**Calculated formation energies for crystals that contain mercury**

For 7 crystals that contain mercury, formation energies were calculated with PBE using VASP 6.6.1 and are tabulated below. The mean atomic mass column comes from the formula alone.

| crystal | structure | formation energy (eV/atom) | mean atomic mass (u) |
|---|---|---|---|
| Be2HgS3 | P6_3mc | −0.6017 | 52 |
| Ga2HgS4 | P-42m | −0.5210 | 67 |
| NaScInHg | P4/nmm | −0.2415 | 96 |
| CaCdHg6S8 | P-42m | −0.4018 | 101 |
| HgCdSe2 | Pmn2_1 | −0.4054 | 118 |
| ZnHgTeSe | Pmm2 | −0.3533 | 118 |
| CdHg5Se3S3 | Pm | −0.2341 | 121 |

Where the formation energy is higher, the mean atomic mass is mostly higher as well. The trend does not hold for NaScInHg and HgCdSe2. NaScInHg has the higher formation energy, −0.2415 eV/atom against −0.4054 eV/atom, but its mean atomic mass is lower, 96 u against 118 u.